Outward shift of the neighbours, maximum shift of a host atom and gap between filled and empty levels of point defects in crystals that contain germanium

This table holds calculated values of outward shift of the neighbours, maximum shift of a host atom and gap between filled and empty levels for 6 point defects in crystals that contain germanium. The calculations used r2SCAN+rVV10 and were run in VASP.

\begin{tabular}{lrrrrr}
\hline
crystal & crystal structure & defect & mean outward shift of neighbours (Å) & max. shift of a host atom (Å) & gap between filled and empty levels (eV) \\
\hline
GeSnO2 & P4/nmm & Sn-on-Ge antisite, cell of 32 atoms & 0.1 & 0.074 & 0.62 \\
GeO & P4/nmm & O vacancy, cell of 31 atoms & -0.1 & 0.072 & 0.45 \\
ScGeBi3Te7 & P3m1 & Te vacancy (site 4 of 7), cell of 35 atoms & -0.2 & 0.251 & 0.38 \\
GeSe & Pnma & Ge vacancy, cell of 31 atoms & -0.1 & 0.207 & 0.00 \\
GeSb2Te4 & R3m & Sb vacancy (site 1 of 2), cell of 27 atoms & 0.0 & 0.264 & 0.00 \\
GeBi2Te4 & R3m & Ge-on-Bi antisite (site 2 of 2), cell of 28 atoms & -0.1 & 0.256 & 0.00 \\
\hline
\end{tabular}

The mean gap between filled and empty levels is 0.13 eV for the 3 crystals that contain tellurium and 0.36 eV for the remaining ones. The gap between filled and empty levels and the maximum shift of a host atom tend to move in opposite directions. Where the gap between filled and empty levels is larger, the maximum shift of a host atom is mostly smaller. The Sn-on-Ge antisite in GeSnO2 and the O vacancy in GeO go against this tendency. The Sn-on-Ge antisite in GeSnO2 has the larger gap between filled and empty levels (0.62 eV against 0.45 eV), yet its maximum shift of a host atom, 0.074 Å, is larger than that of the O vacancy in GeO, 0.072 Å.